Table of minimum direct gap, formation energy and static permittivity for crystals of four elements

Below are minimum direct gap, formation energy and static permittivity of 10 crystals of four elements. We calculated them with VASP at the PBEsol level.

| crystal | structure | minimum direct gap (eV) | formation energy (eV/atom) | static relative permittivity |
|---|---|---|---|---|
| InPSe2S2 | C2 | 1.86 | -0.3085 | 10.76 |
| Zn3SnSe2S2 | Cmm2 | 1.52 | -0.5301 | 15.54 |
| Mg2GeSnP4 | I-4 | 1.48 | -0.2900 | 12.07 |
| Hf2SiGeO8 | P2/m | 1.74 | -2.8512 | 22.48 |
| KCSN | Pbcm | 4.00 | -0.4314 | 6.22 |
| YInH6O6 | P-6 | 2.95 | -1.6221 | 13.48 |
| ScAl2BiO6 | R3 | 2.99 | -2.7467 | 27.78 |
| YAl2GaN4 | Cm | 2.66 | -1.1402 | 11.19 |
| Ba2ScNbO6 | Amm2 | 1.50 | -3.1860 | 34.28 |
| HfSnN2F2 | P-4m2 | 1.72 | -1.6908 | 33.34 |

Ba2ScNbO6 has the highest static permittivity here (34.28). KCSN has the lowest (6.22). On the whole, the static permittivity is lower in crystals whose formation energy is higher. The tendency does not hold for Mg2GeSnP4 compared with KCSN. Mg2GeSnP4 has the higher formation energy, -0.2900 eV/atom against -0.4314 eV/atom. Its static permittivity of 12.07 is still higher than the 6.22 of KCSN. HfSnN2F2 and Hf2SiGeO8 are another exception. HfSnN2F2 has the higher formation energy, with -1.6908 eV/atom against -2.8512 eV/atom. Yet its static permittivity is higher, with 33.34 against 22.48.